Comparing mean nearest-neighbour distance and surface energy across films that contain tungsten

For 7 films that contain tungsten, we compute the mean nearest-neighbour distance and surface energy with PET-OMAD-S, using UPET 0.3.1, and collect the results in the table below.

| crystal | crystal structure | film | mean nearest-neighbour distance (Å) | surface energy (J/m²) |
|---|---|---|---|---|
| WMoSi2Ge2(100) | Cmmm | 4.7 Å | 2.56 | 1.9 |
| WP2(010) | Cmc2_1 | 16.7 Å | 2.27 | 1.4 |
| TiWO5(100) | Pmn2_1 | 5.7 Å | 1.79 | 0.7 |
| VWO4(010) | Cmmm | 6.7 Å | 1.88 | 0.9 |
| WMo6(110) | C2/m | 4.3 Å | 2.46 | 3.1 |
| TaWMo(010) | Fmm2 | 6.9 Å | 2.70 | 3.1 |
| W2CO(11-20) | P3m1 | 7.3 Å | 2.03 | 0.9 |

Most crystals follow one pattern here: the larger the mean nearest-neighbour distance, the higher the surface energy. Compared with WMo6(110), WMoSi2Ge2(100) goes against the trend. It has a larger mean nearest-neighbour distance, 2.56 Å instead of 2.46 Å, and still its surface energy of 1.9 J/m² is lower than the 3.1 J/m² of WMo6(110). The largest mean nearest-neighbour distance we find is that of TaWMo(010), 2.70 Å, and the smallest mean nearest-neighbour distance is that of TiWO5(100), 1.79 Å.